# A table of maximum atomic spin moment and degree of spin polarisation near the Fermi level for crystals that contain nickel

For 10 crystals that contain nickel, the following table gives the maximum atomic spin moment and degree of spin polarisation near the Fermi level as calculated with WC in FLEUR MaX-R8.1. The structures used here come from an earlier relaxation with PBEsol. We did not calculate the mean atomic mass. It is simply worked out from the chemical formula.

```
crystal	mean atomic mass (u)	max. spin moment of an atom (μB)	degree of spin polarisation (%)
MnCoNiPt (Imma)	91.91	2.910	13.05
NiAg (P3m1)	83.28	0.561	65.34
Mn2NiPdSb2 (R3m)	86.42	3.702	82.25
CoNiGe2 (P4/mmm)	65.72	0.437	34.58
Ni3Cu4 (I4/mmm)	61.47	0.412	39.52
Ni3Pd (Cu3Au type)	70.62	0.729	76.26
Ni2Pd (Immm)	74.60	0.733	80.34
AlCo4Ni2Pt (R-3m)	71.90	1.424	67.48
AlGaNi6 (P4/mmm)	56.11	0.234	34.56
CoNi6Pd (P4/mmm)	64.69	1.803	73.87
```

- As a rule of thumb, the mean atomic mass tends to be higher where the maximum atomic spin moment is larger. There are exceptions.
- CoNi6Pd goes against this: its maximum atomic spin moment is larger than that of NiAg (1.803 μB against 0.561 μB), yet its mean atomic mass is lower (64.69 u against 83.28 u).
- Looking down the maximum atomic spin moment column, the largest value belongs to Mn2NiPdSb2 (3.702 μB) and the smallest to AlGaNi6 (0.234 μB).

These results do not show whether each crystal can be made. Some of them exist only on paper so far.